This table holds calculated density, mean nearest-neighbour distance and formation energy of 10 crystals that contain tin. Method: MACE-MPA-0+D3(BJ), program: MACE. The mean atomic mass follows directly from the composition and was not calculated.

| crystal | structure | density (g/cm³) | mean atomic mass (u) | mean nearest-neighbour distance (Å) | formation energy (eV/atom) |
|---|---|---|---|---|---|
| MgZnSnO4 | Pmc2_1 | 5.49 | 39 | 1.972 | -2.0781 |
| LiInSn2O6 | Pmm2 | 5.42 | 46 | 2.014 | -1.7118 |
| HfSnO4 | P2/c | 7.18 | 60 | 2.053 | -2.7735 |
| KScSn2O6 | P4/mmm | 5.37 | 42 | 2.161 | -2.0751 |
| BaHfTiSnO6 | F-43m | 7.17 | 58 | 2.168 | -3.0030 |
| BaCaHfSnO6 | I-4 | 6.95 | 57 | 2.182 | -3.0343 |
| Ba6SiSnO10 | I-42m | 5.81 | 63 | 2.194 | -2.8078 |
| BaCaHfSnO6 | F-43m | 6.80 | 57 | 2.227 | -2.9924 |
| Sr6GeSnO2 | Pmma | 4.85 | 75 | 2.718 | -1.6108 |
| SnPbI6 | R3 | 5.43 | 136 | 2.944 | -0.7821 |

The formation energy and the density tend to move in opposite directions: a higher formation energy mostly comes with a lower density. HfSnO4 does not fit this trend. Its formation energy is higher than that of BaCaHfSnO6 (I-4) (-2.7735 eV/atom against -3.0343 eV/atom), yet its density is higher (7.18 g/cm³ against 6.95 g/cm³). 4 crystals here contain barium. Their formation energy averages -2.9594 eV/atom, against -1.8386 eV/atom for the others.